Computed surface energy and work function across films with (11-20) faces that contain titanium

For this screening we calculated the surface energy and work function of 7 films with (11-20) faces that contain titanium using LDA as implemented in SIESTA 5.4.2, and the results are collected in the table.

```
crystal	crystal structure	film	surface energy (J/m²)	work function (eV)
Ti(11-20)	hcp	8.7 Å	2.356	2.7
Ti2C(11-20)	R-3m	4.6 Å	3.423	2.9
ZrTiN2(11-20)	R-3m	4.6 Å	3.297	3.0
HfTiN2(11-20)	P-6m2	6.0 Å	3.312	3.4
NaTiAsCl(11-20)	R3m	3.5 Å	0.561	3.5
TiS(11-20)	WC type	6.4 Å	2.191	3.7
MgTiB4(11-20)	P6/mmm	6.0 Å	3.917	4.5
```

Across this set, knowing the surface energy of a crystal says little about its work function. MgTiB4(11-20) stands out with the largest work function in the table (4.5 eV), and Ti(11-20) has the smallest work function (2.7 eV).